Calculated substitution energy, density of states near the Fermi level and distance to the site's neighbours for point defects in crystals that contain copper

Using the unnamed code with PBEsol, we obtained the substitution energy, density of states near the Fermi level and distance to the site's neighbours of 6 point defects in crystals that contain copper, listed in the table below.

| crystal | crystal structure | defect | substitution energy (eV) | DOS within 0.4 eV of the Fermi level (states/eV per atom) | mean distance to neighbours (Å) |
|---|---|---|---|---|---|
| AlCu | C2/m | Pd-doped, cell of 30 atoms | -1.280 | 0.20 | 2.6107 |
| Al5FeCu4 | P4/mmm | Co-doped, cell of 40 atoms | -0.315 | 0.31 | 2.4484 |
| MgAl2Cu | Cmcm | Li-doped, cell of 48 atoms | -0.012 | 0.27 | 2.9638 |
| CoCuSi2 | Pmc2_1 | Ni-doped, cell of 32 atoms | 0.269 | 0.32 | 2.3314 |
| Ni3Cu3Sn2 | Pmm2 | Ag-doped, cell of 32 atoms | 0.458 | 0.53 | 2.7174 |
| SrCuO2 | P4/mmm | N-doped, cell of 32 atoms | 4.388 | 0.34 | 1.8719 |

- Crystals with a higher substitution energy mostly have a higher density of states near the Fermi level as well.
- Compare Li-doped MgAl2Cu and Co-doped Al5FeCu4: the substitution energy is -0.012 eV for Li-doped MgAl2Cu and -0.315 eV for Co-doped Al5FeCu4, while the density of states near the Fermi level is 0.27 states/eV per atom and 0.31 states/eV per atom. Against the tendency, the density of states near the Fermi level of Li-doped MgAl2Cu is lower.
- The mean substitution energy is -0.536 eV for the 3 crystals that contain aluminium and 1.705 eV for the remaining ones.
- At the top of the substitution energy range stands N-doped SrCuO2 with 4.388 eV. At the bottom stands Pd-doped AlCu with -1.280 eV.

The pure elements serve as the source and sink of atoms for the defect energies, and the defects carry no charge.